The work function and net spin moment per atom of 9 films that contain iron were computed in VASP 6.6.1 at the LDA level and are listed here.

| crystal | crystal structure | film | work function (eV) | net moment per atom (μB) |
|---|---|---|---|---|
| Fe2Co3Pt(110) | – | 12 Å, Pt at the surface | 5.768 | 1.71 |
| VAlFeCo(110) | F-43m | 5.9 Å | 4.963 | 0.00 |
| Fe2CoNi(110) | Pmmm | 5.9 Å | 5.382 | 1.65 |
| FeCo(110) | – | 12 Å, Fe at the surface | 5.228 | 2.14 |
| Fe3NiB2(110) | Fmm2 | 3.5 Å | 4.829 | 0.99 |
| Fe2CoNiB2(110) | Fmm2 | 5.3 Å | 4.996 | 0.78 |
| LiFeS2(10-10) | P-3m1 | 11.6 Å | 4.964 | 0.15 |
| Fe3CoNiPt(11-20) | P3m1 | 7.9 Å | 5.302 | 1.72 |
| MnFe2Si(110) | Heusler | 5.8 Å | 5.121 | 0.53 |

In most pairs, the crystal with the larger net spin moment per atom also has the larger work function. Compare FeCo(110) with Fe2Co3Pt(110): the net spin moment per atom is 2.14 μB against 1.71 μB, while the work function is 5.228 eV against 5.768 eV, so FeCo(110) has the smaller work function despite the larger net spin moment per atom. The comparison of Fe3NiB2(110) with LiFeS2(10-10) gives one more exception. Although Fe3NiB2(110) has the larger net spin moment per atom (0.99 μB against 0.15 μB), its work function is smaller than that of LiFeS2(10-10) (4.829 eV against 4.964 eV). A mean work function of 5.273 eV holds for the 6 crystals that contain cobalt. The remaining ones average 4.971 eV. Of all entries, Fe2Co3Pt(110) reaches the largest work function (5.768 eV) and Fe3NiB2(110) the smallest (4.829 eV).